**Crystals that contain indium: band gaps**

We calculated the band gaps of 6 crystals that contain indium with SOGGA, using VASP 6.6.1. The table collects the results. The geometries come from an earlier relaxation with r2SCAN, not from the method used for the values. Unlike the other columns, the mean atomic mass is taken from the formula alone.

```
crystal,structure,mean atomic mass (u),band gap (eV)
InAu3Sb2,I4/mmm,158.2,0.00
InSnBi,I4mm,147.5,0.00
In3SbAsP,Pm,95.4,0.00
InCuO2,R-3m,52.6,0.35
YIn2Cu3O6,C2/m,50.4,1.04
Y2InCu3O6,C2/m,48.3,1.82
```

Averaged over the 3 crystals that contain oxygen, the band gap is 1.07 eV. Over the remaining ones it is 0.00 eV. Crystals with a higher mean atomic mass mostly have a smaller band gap.

Calculations of this kind do not show whether all of these crystals can be made, and some of them exist only on paper.